# Density and volume per atom for crystals of space group P-62m

Using PBE as implemented in the unnamed code, the density and volume per atom were calculated for 9 crystals of space group P-62m. The results are shown below. The mean atomic mass in the table is simply derived from the formula of each crystal.

```json
[
  {"crystal": "HfH8", "density (g/cm³)": 4.70, "volume per atom (Å³)": 7.3, "mean atomic mass (u)": 20.7},
  {"crystal": "SiGe3", "density (g/cm³)": 4.85, "volume per atom (Å³)": 21.1, "mean atomic mass (u)": 61.5},
  {"crystal": "Si5O", "density (g/cm³)": 2.62, "volume per atom (Å³)": 16.5, "mean atomic mass (u)": 26.1},
  {"crystal": "Si5S", "density (g/cm³)": 3.19, "volume per atom (Å³)": 15.0, "mean atomic mass (u)": 28.7},
  {"crystal": "NaCl", "density (g/cm³)": 2.05, "volume per atom (Å³)": 23.7, "mean atomic mass (u)": 29.2},
  {"crystal": "Si5Se", "density (g/cm³)": 2.60, "volume per atom (Å³)": 23.3, "mean atomic mass (u)": 36.6},
  {"crystal": "Si3Se2", "density (g/cm³)": 2.73, "volume per atom (Å³)": 29.5, "mean atomic mass (u)": 48.4},
  {"crystal": "Be7Te", "density (g/cm³)": 3.17, "volume per atom (Å³)": 12.5, "mean atomic mass (u)": 23.8},
  {"crystal": "Si5Ge", "density (g/cm³)": 3.84, "volume per atom (Å³)": 15.4, "mean atomic mass (u)": 35.5}
]
```

The largest volume per atom in the table is that of Si3Se2, at 29.5 Å³. At the other end stands HfH8, with 7.3 Å³. If we order the crystals by volume per atom, the mean atomic mass mostly increases along the list as well. A case that runs against it is NaCl, whose volume per atom of 23.7 Å³ exceeds the 21.1 Å³ of SiGe3, while its mean atomic mass of 29.2 u is lower than the value for SiGe3, 61.5 u. The volume per atom goes up and down along the group: Si5O 16.5 Å³, Si5S 15.0 Å³, Si5Se 23.3 Å³. Keep in mind that volumes from PBE tend to be slightly larger than measured ones, which makes the densities slightly too low.